# Density and volume per atom across a set of elemental crystals

This table collects calculated values for 7 elemental crystals. The properties shown are density and volume per atom, and every value comes from RPBE calculations in VASP 6.6.1.

| crystal | density (g/cm³) | volume per atom (Å³) |
|---|---|---|
| Cu (bcc) | 8.44 | 12.5 |
| Sn (fcc) | 6.82 | 28.9 |
| Cu (C2/m) | 8.48 | 12.4 |
| Sn (Immm) | 6.82 | 28.9 |
| Ga (P2_1/m) | 5.79 | 20.0 |
| In (C2/m) | 6.61 | 28.8 |
| Sr (bcc) | 2.51 | 58.0 |

Among these crystals, the density is highest for Cu (C2/m), where it reaches 8.48 g/cm³. It is lowest for Sr, at 2.51 g/cm³. There is a tendency in the table: where the volume per atom is larger, the density is usually lower. It is a tendency, not a strict law, so some crystals may not follow it.

One exception is given by Sn (fcc) and Ga, with values of volume per atom of 28.9 Å³ and 20.0 Å³ and values of density of 6.82 g/cm³ and 5.79 g/cm³. Here the crystal with the larger volume per atom, Sn (fcc), has the higher density. Let us look at the reason Sn (fcc) is denser than Ga. Its volume per atom is larger, which on its own would lower the density. However, its atoms are heavier on average (118.71 u against 69.72 u), and because density is mean atomic mass over volume per atom, the higher mass outweighs the extra volume.

It is good to know that volumes from RPBE tend to be slightly larger than measured values. As a result, the densities come out slightly too low.